### Crystals that contain hafnium: calculated densities of states near the Fermi level

Using VASP at the PBEsol level, we have calculated the densities of states near the Fermi level of 8 crystals that contain hafnium. The results are collected in the table below. Prior to these calculations, all structures were relaxed using PBE. The mean atomic mass requires no calculation, as it is fixed by the chemical formula.

```
crystal     structure  DOS within 0.2 eV of the Fermi level (states/eV per atom)  mean atomic mass (u)
HfSn2          P6_222                                                       0.41                 138.6
ZrHf2Ti2N5       Imm2                                                       0.39                  61.4
ZrHf2TiN4          Cm                                                       0.38                  69.0
HfTiSi4          F222                                                       0.35                  56.4
Hf2TiN3         P-3m1                                                       0.35                  74.5
HfSi3Ge2C2       P3m1                                                       0.34                  54.0
ZrHf3CN3         Amm2                                                       0.28                  85.1
HfSi4Ge5        I-4m2                                                       0.24                  65.4
```

No clear relationship between the mean atomic mass and the density of states near the Fermi level emerges from this table. HfSn2 shows the highest density of states near the Fermi level of the set (0.41 states/eV per atom). At the other end lies HfSi4Ge5, with 0.24 states/eV per atom.